**Crystals of space group Pm compared by density, maximum zone-centre phonon frequency without LO shift, volume per atom and minimum optical phonon frequency**

For 10 crystals of space group Pm we computed the density, maximum zone-centre phonon frequency without LO shift, volume per atom and minimum optical phonon frequency at the PBEsol level in the unnamed plane-wave code. The results are given in the following table.

| crystal | density (g/cm³) | max. phonon at Γ, no LO shift (cm⁻¹) | volume per atom (Å³) | min. optical phonon at Γ (cm⁻¹) |
|---|---|---|---|---|
| Mg4Te3Se | 3.69 | 282.2 | 31.412 | 37.4 |
| CoNi3Si2Ge2 | 7.34 | 409.4 | 12.334 | 125.3 |
| Ca4ClF7 | 2.99 | 414.8 | 15.201 | 70.0 |
| PdPt3TeS3 | 9.44 | 419.3 | 20.132 | 27.3 |
| Ti2NiPdSi4 | 5.60 | 462.8 | 13.821 | 96.3 |
| Si3Ge | 3.16 | 493.9 | 20.640 | 73.9 |
| Ba2SrTi3O9 | 5.81 | 768.1 | 12.379 | −52.6 |
| SiGe5N8 | 4.96 | 935.9 | 12.047 | 108.0 |
| Al5B3N8 | 3.34 | 985.8 | 8.680 | 151.1 |
| Si3Ge2SnN8 | 4.60 | 989.1 | 11.877 | 83.8 |

Crystals with a larger volume per atom tend to have a lower maximum zone-centre phonon frequency without LO shift, though not in every case. The trend does not hold for Si3Ge and CoNi3Si2Ge2. The volume per atom is 20.640 Å³ for Si3Ge and 12.334 Å³ for CoNi3Si2Ge2, while the maximum zone-centre phonon frequency without LO shift is 493.9 cm⁻¹ for Si3Ge, which is higher than the 409.4 cm⁻¹ of CoNi3Si2Ge2. If we take only the 3 crystals that contain nitrogen, the mean volume per atom is 10.868 Å³. For the rest it is 17.988 Å³. The volume per atom is largest for Mg4Te3Se (31.412 Å³) and smallest for Al5B3N8 (8.680 Å³).

Imaginary phonon frequencies are written as negative values here. If the table has any, the structure is unstable in this form. Keep in mind that these calculations say nothing about whether each crystal can actually be made. Some are known only on paper.